## Computed elastic constant C11, shear modulus and Fermi velocity for crystals that contain copper

For 8 crystals that contain copper, the elastic constant C11, shear modulus and Fermi velocity were calculated with r2SCAN using GPAW 26.7.0. The results are tabulated below.

```
crystal     structure  C11 (GPa)  shear modulus (GPa)  mean Fermi velocity (×10⁵ m/s)
TaCu           P4/mmm      246.2                   56                           5.035
ScCu        CsCl type      140.5                   43                           5.420
NbCu           P4/mmm      238.0                   54                           5.542
MgCuSn   half-Heusler      124.4                   41                          10.206
Li2CuSn         F-43m       81.6                   37                          10.224
Cu2Ge    antifluorite      131.4                   23                          10.775
AlCu3           Fm-3m      159.7                   43                          12.317
AlGaCu   half-Heusler      155.6                   52                          12.456
```

TaCu had the highest elastic constant C11, at 246.2 GPa, and Li2CuSn the lowest, at 81.6 GPa. Where the shear modulus was higher, the elastic constant C11 was usually higher too. Against this, MgCuSn had a higher shear modulus than Cu2Ge (41 GPa and 23 GPa), while its elastic constant C11 was lower (124.4 GPa and 131.4 GPa).